## Table of density, volume per atom and formation energy, crystals of space group P6_3/mmc

Calculated density, volume per atom and formation energy for 9 crystals of space group P6_3/mmc follow. Method: PBEsol, program: VASP 6.6.1.

| crystal | density (g/cm³) | volume per atom (Å³) | formation energy (eV/atom) |
|---|---|---|---|
| TaB2 | 11.622 | 9.648 | −0.70 |
| NaHgSb | 6.686 | 28.591 | −0.23 |
| Mg2Sn | 4.131 | 22.417 | −0.16 |
| BaTl2 | 9.170 | 32.963 | −0.44 |
| Zr2TlC | 9.162 | 18.071 | −0.74 |
| BaZnSi | 4.935 | 25.888 | −0.40 |
| Pb3BPO3 | 8.305 | 17.779 | −1.14 |
| Ba3Sr | 3.634 | 57.078 | 0.01 |
| VMn2 | 7.815 | 11.390 | −0.16 |

In most pairs of crystals, the one with the higher formation energy has the lower density. Compare TaB2 and Pb3BPO3: formation energy is −0.70 eV/atom and −1.14 eV/atom, density is 11.622 g/cm³ and 8.305 g/cm³. So TaB2 has the higher formation energy but the higher density. At the top of the density range is TaB2 with 11.622 g/cm³. At the bottom is Ba3Sr with 3.634 g/cm³.